This table holds calculated values of maximum zone-centre phonon frequency without LO shift, volume per atom and density for 11 crystals that contain scandium. The calculations used rigid-ion Morse and were run in LAMMPS 22 Jul 2025.

| crystal | max. phonon at Γ, no LO shift (cm⁻¹) | volume per atom (Å³) | density (g/cm³) |
|---|---|---|---|
| Sc2O3 (R-3c) | 755.0 | 11.7 | 3.9 |
| SrSc2ZrO6 (Pmc2_1) | 831.4 | 12.2 | 4.9 |
| SrSc2ZrO6 (R32) | 843.2 | 12.8 | 4.7 |
| BaSc2SnO6 (R32) | 847.1 | 13.2 | 5.5 |
| ScAlO3 (C2/c) | 871.4 | 9.8 | 4.1 |
| BaSc2TiO6 (Imm2) | 871.5 | 12.9 | 4.8 |
| SrSc2ZrO6 (I-42m) | 889.1 | 12.7 | 4.8 |
| BaSc2SnO6 (P4/mmm) | 934.2 | 13.4 | 5.5 |
| SrSc2ZrO6 (P4/mmm) | 972.5 | 13.0 | 4.7 |
| Sc2ZnSiO6 (P-6m2) | 985.3 | 11.2 | 4.2 |
| Sc2Ge2O7 (C2/m) | 1053.8 | 12.6 | 4.2 |

The 3 crystals that contain barium have a mean density of 5.3 g/cm³, the others one of 4.4 g/cm³. As the volume per atom grows, the density tends to grow with it, though not in every case. An exception appears between SrSc2ZrO6 (P4/mmm) (volume per atom 13.0 Å³, density 4.7 g/cm³) and SrSc2ZrO6 (Pmc2_1) (volume per atom 12.2 Å³, density 4.9 g/cm³). The volume per atom is larger for SrSc2ZrO6 (P4/mmm), but its density is lower. Density follows directly from two quantities: mean atomic mass and volume per atom. Their ratio, in u per Å³, times 1.6605 is the density in g/cm³.